# Computed defect formation energy, outward shift of the neighbours and maximum shift of a host atom of oxygen vacancies

Each row is one of 7 oxygen vacancies. The columns hold defect formation energy, outward shift of the neighbours and maximum shift of a host atom. The values come from SevenNet-0 calculations run in SevenNet.

```
crystal   crystal structure                                               defect  defect formation energy (eV)  mean outward shift of neighbours (Å)  max. shift of a host atom (Å)
Cu4O3              I4_1/amd            O vacancy (site 1 of 2), cell of 27 atoms                           0.7                                 −0.15                           0.32
GeSn3O8                P2/m            O vacancy (site 1 of 4), cell of 23 atoms                           3.9                                  0.06                           0.21
HfSnO4                 Cmmm  O vacancy (next to 2 Hf and 1 Sn), cell of 23 atoms                           5.0                                 −0.11                           0.71
TaAlO4                 Pbcn  O vacancy (next to 2 Al and 1 Ta), cell of 47 atoms                           5.1                                  0.24                           0.28
BaZnBO3F                P-6                          O vacancy, cell of 27 atoms                           5.4                                 −0.22                           0.52
Al3GaO6                  Cm            O vacancy (site 1 of 6), cell of 29 atoms                           7.1                                 −0.02                           0.28
LaAlO3                 Imma            O vacancy (site 1 of 2), cell of 39 atoms                           7.1                                  0.08                           0.24
```

Where the maximum shift of a host atom is larger, the outward shift of the neighbours is usually smaller. The O vacancy in TaAlO4 and the O vacancy in GeSn3O8 are one exception to this. The maximum shift of a host atom of the O vacancy in TaAlO4 is larger (0.28 Å against 0.21 Å). Its outward shift of the neighbours is larger (0.24 Å against 0.06 Å). The outward shift of the neighbours ranges from −0.22 Å for the O vacancy in BaZnBO3F to 0.24 Å for the O vacancy in TaAlO4. The mean outward shift of the neighbours is 0.10 Å for the 3 crystals that contain aluminium. For the remaining crystals it is −0.10 Å. Only neutral defects are included. The reservoir for exchanged atoms is the pure elements.